For 9 crystals of space group Immm, the Drude plasma energy and formation energy were obtained from PBE calculations in GPAW and are collected in the following table. Unlike the other columns, the mean atomic mass is determined by the composition alone and was not calculated.

| crystal | Drude plasma energy (eV) | mean atomic mass (u) | formation energy (eV/atom) |
|---|---|---|---|
| ZrHfB4 | 4.5 | 52.2 | -1.021 |
| ScTiB4 | 4.9 | 22.7 | -0.939 |
| YZrB4 | 5.0 | 37.2 | -0.786 |
| HfVB4 | 5.0 | 45.4 | -0.794 |
| VNi2 | 5.2 | 56.1 | -0.250 |
| TaVB4 | 5.9 | 45.9 | -0.684 |
| Ta2VC3 | 6.0 | 74.8 | -0.565 |
| HfTa2C3 | 6.6 | 96.1 | -0.791 |
| TaNbB4 | 8.1 | 52.8 | -0.704 |

Among the crystals considered, TaNbB4 has the highest Drude plasma energy, at 8.1 eV, while the lowest Drude plasma energy, 4.5 eV, is obtained for ZrHfB4. A tendency for the Drude plasma energy to be higher in crystals whose mean atomic mass is higher can be seen in the table. A deviation is observed for ZrHfB4 compared with YZrB4. Its mean atomic mass is higher (52.2 u against 37.2 u), but its Drude plasma energy (4.5 eV) is lower than that of YZrB4 (5.0 eV). A further exception is found for Ta2VC3 and TaNbB4. Although the mean atomic mass of Ta2VC3 is higher (74.8 u against 52.8 u), its Drude plasma energy is lower (6.0 eV against 8.1 eV). Nearly the same mean atomic mass is calculated for ZrHfB4 (52.2 u) and TaNbB4 (52.8 u), while the values of the Drude plasma energy, 4.5 eV and 8.1 eV, are clearly different. A mean Drude plasma energy of 6.7 eV is obtained for the 4 crystals that contain tantalum, and one of 4.9 eV for the remaining crystals.